**Crystals of space group P3m1: calculated effective electron mass and effective hole mass**

Calculated values of the effective electron mass and effective hole mass for 13 crystals of space group P3m1 are summarized below. The calculations used LDA as implemented in SIESTA. The crystal structures had been relaxed with PBEsol before these calculations.

| crystal | electron mass (mₑ) | hole mass (mₑ) |
|---|---|---|
| AlBN2 | 0.493 | 0.85 |
| GaAlN2 | 0.242 | 0.70 |
| YScGaN3 | 0.352 | 0.65 |
| MgZn2CdO4 | 0.157 | 0.55 |
| YScN2 | 0.683 | 0.44 |
| ZnPbSe2 | 0.346 | 0.43 |
| Zn3Cd3SeS5 | 0.117 | 0.38 |
| MgZnSe2 | 0.128 | 0.34 |
| Zn2CdHgS4 | 0.106 | 0.31 |
| AlGa2P3 | 0.361 | 0.24 |
| AlGaIn4N6 | 0.061 | 0.18 |
| ZnHgS2 | 0.067 | 0.18 |
| AlGa5As6 | 0.036 | 0.09 |

The effective hole mass ranges from 0.09 mₑ for AlGa5As6 to 0.85 mₑ for AlBN2. As a rule, though not without exceptions, the crystals with the larger effective electron masses also show the larger effective hole masses. An example that departs from the trend is AlGa2P3. Its effective electron mass of 0.361 mₑ lies above the 0.157 mₑ of MgZn2CdO4, yet its effective hole mass is smaller: 0.24 mₑ against 0.55 mₑ. Taking only the 5 crystals that contain nitrogen, the mean effective hole mass comes to 0.56 mₑ. Over all other entries it is 0.32 mₑ.